The table below gives the distance to the site's neighbours, gap between filled and empty levels and change in volume per atom of 9 bismuth-doped crystals, calculated with PBEsol in the unnamed code.

```
crystal,crystal structure,defect,mean distance to neighbours (Å),gap between filled and empty levels (eV),change in volume (%)
ZrSiO4,I4_1/amd,"Bi-doped, cell of 48 atoms",2.0348,0.36,3.672
BaSc2Se4O12,P-1,"Bi-doped, cell of 38 atoms",2.0511,0.06,1.409
Mg2SiO4,P-3m1,"Bi-doped, cell of 42 atoms",2.1026,0.32,3.705
GeO2,P3_121,"Bi-doped, cell of 27 atoms",2.1051,0.07,5.228
Sn3N4,P31c,"Bi-doped, cell of 28 atoms",2.1759,0.00,1.589
AlGa5As3P3,Pm,"Bi-doped, cell of 24 atoms",2.6074,0.58,2.942
CdHgTeS,R3m,"Bi-doped, cell of 28 atoms",2.7961,0.00,0.320
CdTe,zinc blende,"Bi-doped, cell of 32 atoms",2.8124,0.00,0.346
Cd3Hg3Te5S,Cm,"Bi-doped, cell of 36 atoms",2.9640,0.00,1.613
```

Crystals with a larger gap between filled and empty levels tend to have a larger change in volume per atom as well. Compare Bi-doped AlGa5As3P3 with Bi-doped GeO2: the gap between filled and empty levels is 0.58 eV for Bi-doped AlGa5As3P3 and 0.07 eV for Bi-doped GeO2, so larger for Bi-doped AlGa5As3P3, whereas the change in volume per atom of Bi-doped AlGa5As3P3, 2.942 %, is smaller than that of Bi-doped GeO2, 5.228 %.